**Poisson's ratio, elastic constant C11 and shear modulus of crystals of three elements**

This table holds Poisson's ratio, elastic constant C11 and shear modulus for 6 crystals of three elements. The values come from PBEsol calculations in the unnamed code.

| crystal | Poisson's ratio | C11 (GPa) | shear modulus (GPa) |
|---|---|---|---|
| Ag2AuSn (P-3m1) | 0.395 | 120 | 22.51 |
| InPd2Sb (P-6m2) | 0.386 | 141 | 29.80 |
| K2WCl6 (Fm-3m) | 0.290 | 24 | 8.13 |
| Rh2WMo (P4/mmm) | 0.270 | 624 | 167.87 |
| LiLaGe (P6_3mc) | 0.219 | 111 | 38.47 |
| Mg4VO5 (I4/m) | 0.213 | 326 | 118.29 |

- The Poisson's ratio ranges from 0.213 for Mg4VO5 to 0.395 for Ag2AuSn.
- The Poisson's ratio tends to be lower where the shear modulus is higher.
- Ag2AuSn runs against this: its shear modulus is higher than that of K2WCl6 (22.51 GPa against 8.13 GPa), but its Poisson's ratio is higher (0.395 against 0.290).